Density, mean nearest-neighbour distance and minimum optical phonon frequency of crystals of space group P3m1 that contain antimony

The table lists density, mean nearest-neighbour distance and minimum optical phonon frequency for 13 crystals of space group P3m1 that contain antimony. We compute every value with MACE-MPA-0, running MACE.

```
crystal	density (g/cm³)	mean nearest-neighbour distance (Å)	min. optical phonon at Γ (cm⁻¹)
Al8Sb3As3P2	3.6	2.490	31.24
Al3SbAs2	3.9	2.502	55.23
Al2GaSb3	4.5	2.685	45.90
Al2Ga6SbAs7	4.8	2.494	26.44
B5SbN6	4.9	1.627	87.06
AlGa3Sb3As	4.9	2.609	39.43
Ga8Sb3As3P2	5.0	2.496	24.99
Ga2SbAs	5.2	2.542	51.06
In8Sb3As3P2	5.2	2.687	19.31
SrCd2SbP	5.5	2.860	60.19
GaBSbAs	5.7	2.336	48.04
GaIn2SbN4	6.2	2.122	40.41
InAuSb2	7.0	2.756	12.51
```

If we scan the minimum optical phonon frequency column, B5SbN6 comes out on top and InAuSb2 ends up at the bottom. Knowing the minimum optical phonon frequency of a crystal here tells us little about its mean nearest-neighbour distance. Al8Sb3As3P2 31.24 cm⁻¹, Ga8Sb3As3P2 24.99 cm⁻¹, In8Sb3As3P2 19.31 cm⁻¹: we swap one element for the next one down its group, and the minimum optical phonon frequency goes down at every step. We get a mean minimum optical phonon frequency of 24.08 cm⁻¹ for the 3 crystals that contain indium and 46.96 cm⁻¹ for all the others. Whether all of these crystals can be made is something these calculations do not show. A few exist only on paper.